This table covers 11 crystals of space group I4/m. For each, the minimum direct gap and formation energy were computed with PBEsol. Quantum ESPRESSO was used.

```
crystal    minimum direct gap (eV)  formation energy (eV/atom)
Sr2HfPbO6                      2.4                       -2.60
SnO2                           2.1                       -1.62
NiO2                           0.6                       -0.74
Sr2ScVO6                       1.4                       -3.08
Ba2ZrPbO6                      2.2                       -2.60
Sr2HfTiO6                      2.8                       -3.37
PbZrO3                         2.2                       -2.50
Mg2ZrHfO6                      2.1                       -2.88
B2Te5                          0.9                        0.23
La2ScAlO6                      3.5                       -3.50
Ga2Te5                         0.7                       -0.21
```

At the top of the range in minimum direct gap stands La2ScAlO6, with 3.5 eV. At the bottom stands NiO2, with 0.6 eV. On the whole, the minimum direct gap is smaller in crystals whose formation energy is higher. The trend is not without exceptions. One exception is PbZrO3 compared with Sr2ScVO6: PbZrO3 has the higher formation energy of the two (-2.50 eV/atom against -3.08 eV/atom), yet its minimum direct gap is larger (2.2 eV against 1.4 eV). The same kind of deviation is also seen when B2Te5 is compared with NiO2. A higher formation energy is computed for B2Te5 (0.23 eV/atom against -0.74 eV/atom). Even so, a larger minimum direct gap is computed for B2Te5 (0.9 eV) than for NiO2 (0.6 eV).

Whether each of these crystals can actually be made is not shown by such calculations. Some are known only on paper.